### Gap between filled and empty levels, outward shift of the neighbours and maximum shift of a host atom for a set of sulfur vacancies

Using PBEsol as implemented in CP2K, the gap between filled and empty levels, outward shift of the neighbours and maximum shift of a host atom of 6 sulfur vacancies were calculated. The results are shown below.

| crystal | crystal structure | defect | gap between filled and empty levels (eV) | mean outward shift of neighbours (Å) | max. shift of a host atom (Å) |
|---|---|---|---|---|---|
| SrBiS2F | – | S vacancy (5-fold site), sheet, cell of 19 atoms | 0.000 | −0.89 | 0.9 |
| SnPb3S4 | P4/mmm | S vacancy (next to 5 Pb and 1 Sn), cell of 31 atoms | 0.000 | −0.07 | 0.2 |
| Ge3TeSeS | P3m1 | S vacancy, cell of 23 atoms | 0.000 | −0.06 | 0.2 |
| Pb4Se3S | Pmmm | S vacancy, cell of 31 atoms | 0.000 | −0.03 | 0.0 |
| ZnCd3SeS3 | P3m1 | S vacancy (site 3 of 3), cell of 31 atoms | 1.257 | −0.24 | 0.5 |
| LiHS | Pmc2_1 | S vacancy (site 2 of 2), cell of 23 atoms | 3.421 | −1.60 | 1.6 |

Taken as a whole, the table shows a tendency for the maximum shift of a host atom to be smaller in crystals whose outward shift of the neighbours is larger. Of all entries, the S vacancy in Pb4Se3S has the smallest maximum shift of a host atom at 0.0 Å, and the S vacancy in LiHS the largest at 1.6 Å.